# Crystals that contain thorium: longitudinal speed of sound and Debye temperature

The table below gives the longitudinal speed of sound and Debye temperature of 9 crystals that contain thorium, calculated with PBEsol in the unnamed code.

```
crystal   structure  longitudinal speed of sound (km/s)  elastic Debye temperature (K)
ThLaZn         Ima2                                 3.1                          181.0
ThSb2        P4/nmm                                 3.7                          203.9
ThAs      CsCl type                                 3.9                          240.9
ThSbS        P4/nmm                                 4.2                          270.7
ThIn4C4        I4/m                                 4.8                          335.0
ThNi2P2      P4/nmm                                 5.5                          398.9
ThZr2O6        C2/m                                 5.8                          402.6
ThAl8Cu4     I4/mmm                                 5.6                          411.2
ThZr2O6       P-31m                                 6.2                          443.4
```

The Debye temperature and the longitudinal speed of sound broadly rise together: entries whose Debye temperature is higher mostly have a longitudinal speed of sound that is higher too. One departure from the trend involves ThAl8Cu4 and ThZr2O6 (C2/m). The Debye temperature is 411.2 K for ThAl8Cu4 and 402.6 K for ThZr2O6 (C2/m), whereas the longitudinal speed of sound is 5.6 km/s and 5.8 km/s respectively, so the longitudinal speed of sound of ThAl8Cu4 is lower despite its higher Debye temperature. The highest Debye temperature in the table belongs to ThZr2O6 (P-31m) (443.4 K). The lowest Debye temperature belongs to ThLaZn (181.0 K).